## Calculated minimum direct gaps of crystals of space group R-3m

Calculated with HSE06@PBE in GPAW, the minimum direct gaps of 15 crystals of space group R-3m are collected in the table below. Relaxation of the crystal structures had been carried out with rev-vdW-DF2 beforehand. Unlike the other columns, the mean atomic mass is taken from the formula rather than calculated.

```
crystal,mean atomic mass (u),minimum direct gap (eV)
CaCl2,36.99,6.885
ZnCl2,45.43,5.715
HfCdCl6,62.95,5.421
BaPb2C2O6F2,54.60,5.335
Pb3P2O8,62.43,4.795
CdSnF4,51.19,4.654
CdBr2,90.74,3.962
HgCl2,90.50,3.389
PbBr2,122.34,3.346
CdPtCl6,65.02,3.126
SrMgI4,103.25,3.030
MgPbI4,123.18,2.675
Bi2TeSe2,140.70,0.992
Pb2SeS,131.36,0.723
Sb2TeSe2,105.81,0.509
```

Of all entries, CaCl2 has the largest minimum direct gap at 6.885 eV, while Sb2TeSe2 has the smallest at 0.509 eV. Crystals with a higher mean atomic mass mostly have a smaller minimum direct gap, though not in every case. One exception: HfCdCl6 has the higher mean atomic mass (62.95 u against 51.19 u for CdSnF4), yet its minimum direct gap (5.421 eV) is larger than that of CdSnF4 (4.654 eV). Mean minimum direct gap: 0.741 eV for the 3 crystals that contain selenium, 4.361 eV for all others.